### Computed electron affinity, ionisation energy and band gap for a set of films that contain antimony

The following values of electron affinity, ionisation energy and band gap for 9 films that contain antimony are calculated, not measured. The calculations used HSEsol as implemented in VASP 6.6.1. Before these calculations, the structures had been relaxed using PBEsol.

```json
[
  {"crystal": "BiSbTeO2(101)", "crystal structure": "–", "film": "8 Å, Sb at the surface", "electron affinity (eV)": 3.770, "ionisation energy (eV)": 5.20, "band gap (eV)": 1.43},
  {"crystal": "Ga2BiSb(110)", "crystal structure": "–", "film": "9 Å, Sb at the surface", "electron affinity (eV)": 4.080, "ionisation energy (eV)": 4.77, "band gap (eV)": 0.69},
  {"crystal": "AlGa2SbAs2(010)", "crystal structure": "Imm2", "film": "6.2 Å", "electron affinity (eV)": 4.775, "ionisation energy (eV)": 5.24, "band gap (eV)": 0.47},
  {"crystal": "AlSb(110)", "crystal structure": "zinc blende", "film": "6.5 Å", "electron affinity (eV)": 5.029, "ionisation energy (eV)": 5.30, "band gap (eV)": 0.27},
  {"crystal": "Ga4InSbAs4(11-20)", "crystal structure": "R3m", "film": "4.1 Å", "electron affinity (eV)": 3.517, "ionisation energy (eV)": 5.57, "band gap (eV)": 2.05},
  {"crystal": "Sb2TeSeS(010)", "crystal structure": "P2_1/m", "film": "8.1 Å", "electron affinity (eV)": 3.692, "ionisation energy (eV)": 5.51, "band gap (eV)": 1.82},
  {"crystal": "Ga3SbAs2(11-20)", "crystal structure": "P3m1", "film": "4.1 Å", "electron affinity (eV)": 3.608, "ionisation energy (eV)": 5.55, "band gap (eV)": 1.94},
  {"crystal": "BiSb(11-20)", "crystal structure": "R3m", "film": "8.9 Å", "electron affinity (eV)": 4.290, "ionisation energy (eV)": 4.60, "band gap (eV)": 0.31},
  {"crystal": "AlIn2Sb2As(11-20)", "crystal structure": "P3m1", "film": "8.9 Å", "electron affinity (eV)": 3.835, "ionisation energy (eV)": 5.29, "band gap (eV)": 1.46}
]
```

On the whole, the band gap tends to be smaller where the electron affinity is larger. The tendency does not hold for AlGa2SbAs2(010) and BiSb(11-20). Although AlGa2SbAs2(010) has a larger electron affinity (4.775 eV, against 4.290 eV for BiSb(11-20)), its band gap of 0.47 eV is larger than the 0.31 eV of BiSb(11-20).